The table below gives band gap and effective hole mass for 8 crystals of three elements, calculated with optB88-vdW using CP2K. The structures used here are not relaxed with the same method. They were relaxed earlier with PBE.

```
crystal	structure	band gap (eV)	hole mass (mₑ)
CdPbTe2	P3m1	0.3	0.69
Sc5Al3N8	P2/m	0.6	0.33
Mg2Pb3Se5	I4/mmm	0.7	0.21
MgCdTe2	P3m1	0.9	0.27
HfSi4C5	P3m1	1.1	0.73
CsAu2Br3	Cmcm	1.3	1.09
Al5AgS8	F-43m	1.3	1.07
ScTaO4	P2_1/c	3.7	1.95
```

As a rule, the effective hole mass is larger where the band gap is larger. This is a tendency, not a strict law. Mg2Pb3Se5 and CdPbTe2 are an example where the tendency fails: the band gap of Mg2Pb3Se5 is larger (0.7 eV against 0.3 eV), and still its effective hole mass, 0.21 mₑ, is smaller than the 0.69 mₑ found for CdPbTe2. Of the crystals listed, ScTaO4 has the largest band gap (3.7 eV) and CdPbTe2 the smallest (0.3 eV).